Calculated values of the lattice parameter c and band gap are reported here for 7 crystals of space group P3m1. All calculations were carried out in VASP at the rMS-RPBEl level.

```
crystal,c (Å),band gap (eV)
MgHgS2,6.7015,0.99
MgCdS2,6.6885,2.36
MgZnS2,6.4512,2.81
InBN2,5.2286,0.80
ScBN2,4.9899,2.36
GaBN2,4.8039,3.39
AlBN2,4.6834,4.57
```

Where the lattice parameter c is larger, the band gap is mostly smaller. Against the trend, a larger lattice parameter c is found for MgCdS2 than for InBN2 (6.6885 Å and 5.2286 Å), whereas the band gap of MgCdS2 is larger: 2.36 eV, compared with 0.80 eV. The band gap is seen to fall at every step of the series AlBN2 4.57 eV, GaBN2 3.39 eV, InBN2 0.80 eV, in which a single element is replaced by the next one down its group.